The table lists the transverse speed of sound, elastic constant C44 and bulk modulus of 15 crystals that contain iridium, calculated with MACE-MPA-0 in MACE.

```
crystal,transverse speed of sound (km/s),C44 (GPa),bulk modulus (GPa)
PtIr3 (Cu3Au type),2.8,196.77,376
CuIr2 (I4/mcm),1.7,107.22,284
HfIr3 (Cu3Au type),2.8,196.51,271
Co2Ir (CdI2 type),3.2,114.23,258
TaIr2Mo5 (P-4m2),2.4,61.56,256
ThIr2 (cubic Laves),1.6,62.51,211
Al3NiRhIr (P3m1),2.8,57.62,200
TiIrAs (half-Heusler),2.1,40.82,195
HfIr (P4/mmm),1.5,64.91,176
Ni2IrSi6 (I4/mmm),2.7,54.01,173
Cu2Ir (I4/mmm),2.0,98.54,173
NiIrSi4 (P4/mmm),2.4,44.81,170
Cu3Ir (P6_3/mmc),2.0,39.48,167
Ga3In5Ir4 (P-43m),1.0,6.38,100
ZnIrAs2 (R3m),1.0,7.29,55
```

PtIr3 has the highest bulk modulus of all entries, 376 GPa, while ZnIrAs2 has the lowest bulk modulus, 55 GPa. A higher elastic constant C44 is mostly accompanied by a higher bulk modulus in this table. Although the elastic constant C44 of Cu2Ir (98.54 GPa) is higher than that of Al3NiRhIr (57.62 GPa), the bulk modulus of Cu2Ir (173 GPa) is lower than that of Al3NiRhIr (200 GPa).